Calculated values of the mean nearest-neighbour distance, density of states near the Fermi level, work function and surface energy are reported here for 9 films that contain indium. All calculations used r2SCAN as implemented in the unnamed plane-wave code.

| crystal | crystal structure | film | mean nearest-neighbour distance (Å) | DOS within 0.2 eV of the Fermi level (states/eV per atom) | work function (eV) | surface energy (J/m²) |
|---|---|---|---|---|---|---|
| AlIn6(100) | C2/m | 5.8 Å | 3.059 | 0.461 | 4.05 | 0.35 |
| In3SbTe2(100) | Immm | 8.6 Å | 2.919 | 0.257 | 4.51 | 0.36 |
| InSn(110) | P4/mmm | 7.0 Å | 3.111 | 0.435 | 4.10 | 0.41 |
| MgIn3(100) | I4/mmm | 9.2 Å | 3.199 | 0.444 | 4.13 | 0.52 |
| InBSbN(11-20) | R3m | 7.2 Å | 1.833 | 0.213 | 4.49 | 0.55 |
| InAuSn(10-11) | R-3m | 8.0 Å | 2.751 | 0.326 | 4.20 | 0.59 |
| In2Ni3Bi2(010) | C2/m | 10.4 Å | 2.584 | 0.510 | 4.29 | 0.92 |
| Al2In2CoAu(11-20) | R-3m | 6.3 Å | 2.487 | 0.545 | 4.41 | 1.11 |
| ScInPdPt(110) | F-43m | 6.9 Å | 2.737 | 0.521 | 4.19 | 1.24 |

Crystals with a larger mean nearest-neighbour distance tend to have a smaller work function. In3SbTe2(100) and In2Ni3Bi2(010) run against this tendency. The mean nearest-neighbour distance of In3SbTe2(100) is larger (2.919 Å against 2.584 Å), yet its work function is larger (4.51 eV against 4.29 eV). The largest work function in the table belongs to In3SbTe2(100) (4.51 eV). The smallest belongs to AlIn6(100) (4.05 eV).